The table below lists the Debye temperature, longitudinal speed of sound, shear modulus and maximum zone-centre phonon frequency without LO shift of 8 crystals of three elements, all calculated with PBEsol in the unnamed plane-wave code.

| crystal | elastic Debye temperature (K) | longitudinal speed of sound (km/s) | shear modulus (GPa) | max. phonon at Γ, no LO shift (cm⁻¹) |
|---|---|---|---|---|
| AlIr2W (P4/mmm) | 432.2 | 5.49 | 174.99 | 367.19 |
| Y3Sc4N7 (R-3m) | 741.4 | 8.56 | 141.61 | 603.24 |
| NiPtMo2 (Pmm2) | 427.3 | 5.84 | 126.84 | 242.55 |
| GaIrO4 (I4_1md) | 515.4 | 6.51 | 99.21 | 747.14 |
| Ti2AlMo (P4/mmm) | 435.3 | 6.28 | 61.93 | 315.68 |
| Ta2CoNi (Pmmm) | 282.9 | 4.65 | 58.82 | 228.60 |
| AlCuPt2 (I-4m2) | 247.5 | 4.36 | 44.77 | 238.23 |
| AlGa4As5 (R3m) | 340.7 | 5.04 | 42.43 | 368.16 |

The highest maximum zone-centre phonon frequency without LO shift we found belongs to GaIrO4, at 747.14 cm⁻¹. The lowest belongs to Ta2CoNi, at 228.60 cm⁻¹. When we compare the maximum zone-centre phonon frequency without LO shift with the Debye temperature, we see that a higher maximum zone-centre phonon frequency without LO shift usually comes with a higher Debye temperature. AlGa4As5 and Ti2AlMo depart from this pattern. The maximum zone-centre phonon frequency without LO shift is higher for AlGa4As5 (368.16 cm⁻¹) than for Ti2AlMo (315.68 cm⁻¹), yet the Debye temperature of AlGa4As5, at 340.7 K, is lower than the 435.3 K found for Ti2AlMo.